# Point defects in crystals that contain oxygen: maximum shift of a host atom and defect formation energy

This table covers 9 point defects in crystals that contain oxygen. Their maximum shift of a host atom and defect formation energy were calculated with PBE using VASP.

<table>
<tr><th>crystal</th><th>crystal structure</th><th>defect</th><th>max. shift of a host atom (Å)</th><th>defect formation energy (eV)</th></tr>
<tr><td>Nb2CO</td><td>P-6m2</td><td>B interstitial, cell of 37 atoms</td><td>0.1</td><td>1.2</td></tr>
<tr><td>TiVO3</td><td>R-3</td><td>V interstitial, cell of 41 atoms</td><td>0.3</td><td>1.8</td></tr>
<tr><td>LiAlW2O8</td><td>P2</td><td>W interstitial, cell of 25 atoms</td><td>2.7</td><td>3.0</td></tr>
<tr><td>Ir3WO8</td><td>Cmmm</td><td>O vacancy (site 1 of 3), cell of 23 atoms</td><td>0.2</td><td>3.3</td></tr>
<tr><td>In2CdO4</td><td>spinel</td><td>In interstitial, cell of 29 atoms</td><td>1.6</td><td>3.3</td></tr>
<tr><td>ScFeBi2O6</td><td>R3</td><td>Bi vacancy (site 1 of 2), cell of 29 atoms</td><td>0.3</td><td>3.7</td></tr>
<tr><td>Lu2TaNbO8</td><td>P2</td><td>Ta-on-Lu antisite (site 1 of 2), cell of 24 atoms</td><td>0.4</td><td>5.0</td></tr>
<tr><td>KNbO3</td><td>Amm2</td><td>O vacancy (6-fold site), cell of 29 atoms</td><td>0.4</td><td>5.1</td></tr>
<tr><td>MgZnO2</td><td>R-3m</td><td>Mg vacancy, cell of 27 atoms</td><td>0.2</td><td>7.0</td></tr>
</table>

Of the crystals listed, the W interstitial in LiAlW2O8 has the largest maximum shift of a host atom, 2.7 Å, and the B interstitial in Nb2CO the smallest, 0.1 Å. Sorting the table by maximum shift of a host atom does not bring the defect formation energies into any clear order.